## Computed shear modulus and lattice parameter c across crystals of space group C222 that contain oxygen

In this experiment the shear modulus and lattice parameter c of 12 crystals of space group C222 that contain oxygen were computed with MACE-MPA-0, and MACE was used for all runs. The table collects the results.

| crystal | shear modulus (GPa) | c (Å) |
|---|---|---|
| Zr2HfSiO8 | 50.27 | 5.5554 |
| HfNbGe2O8 | 44.47 | 5.5312 |
| Sc2TaNbO8 | 48.81 | 5.6029 |
| ZrHfNb2O8 | 32.29 | 5.7781 |
| HfSiGe2O8 | 78.83 | 5.3148 |
| ZrGe2SnO8 | 54.91 | 5.5238 |
| HfNb2O6 | 10.20 | 7.1611 |
| HfGe2SnO8 | 61.09 | 5.4918 |
| Ti3SnO8 | 51.79 | 5.4656 |
| Zr2HfTaO8 | 28.04 | 5.7656 |
| Zr3TiO8 | 38.74 | 5.6743 |
| Hf3WO8 | 44.33 | 5.7124 |

The highest shear modulus in this set belongs to HfSiGe2O8 (78.83 GPa) and the lowest to HfNb2O6 (10.20 GPa). As a rule, where the shear modulus is higher, the lattice parameter c is smaller.

Zr2HfSiO8 and HfNbGe2O8 go against this tendency: Zr2HfSiO8 has the higher shear modulus (50.27 GPa against 44.47 GPa), yet its lattice parameter c is larger, 5.5554 Å against 5.5312 Å. If only the 4 crystals that contain germanium are taken, the mean shear modulus is 59.83 GPa. For the crystals that remain it is 38.06 GPa.